For 12 crystals that contain rhenium, the density, formation energy and mean nearest-neighbour distance were calculated at the MACE-MPA-0 level using MACE. The results are collected in the following table. Note on the columns: the mean atomic mass is obtained from the formula, not from the calculations.

| crystal | structure | density (g/cm³) | mean atomic mass (u) | formation energy (eV/atom) | mean nearest-neighbour distance (Å) |
|---|---|---|---|---|---|
| K2ReBr3Cl3 | R3m | 3.561 | 67.8 | -1.28 | 2.700 |
| Ba2LiReO6 | Fm-3m | 6.699 | 56.4 | -2.47 | 2.141 |
| CsRe2O6 | Fd-3m | 7.225 | 66.8 | -1.84 | 2.079 |
| MnReSb8 | P1 | 7.554 | 121.5 | 0.13 | 2.642 |
| Nb2VRe | P2/m | 10.883 | 105.7 | -0.12 | 2.714 |
| Mn2ReSnC | P4/mmm | 11.034 | 85.4 | 0.07 | 2.161 |
| TiFeNiRe | P4mm | 11.072 | 87.2 | -0.05 | 2.519 |
| MnCd2Re5Ge4 | Cmmm | 11.519 | 125.1 | 0.36 | 2.609 |
| NbReW | Cmme | 15.714 | 154.3 | -0.07 | 2.708 |
| RuRe | R-3m | 16.415 | 143.6 | 0.05 | 2.738 |
| Re3Mo | P6_3/mmc | 17.597 | 163.6 | 0.11 | 2.771 |
| ReW2 | Fmmm | 19.475 | 184.6 | 0.09 | 2.714 |

In general, the higher the mean atomic mass, the higher the formation energy, although the trend is not strict. Compare NbReW and MnReSb8: the mean atomic mass is 154.3 u for NbReW and 121.5 u for MnReSb8, so NbReW has the higher mean atomic mass. Its formation energy, however, is lower: -0.07 eV/atom against 0.13 eV/atom. Reading down the formation energy column, the highest value is that of MnCd2Re5Ge4, 0.36 eV/atom, and the lowest value is that of Ba2LiReO6, -2.47 eV/atom.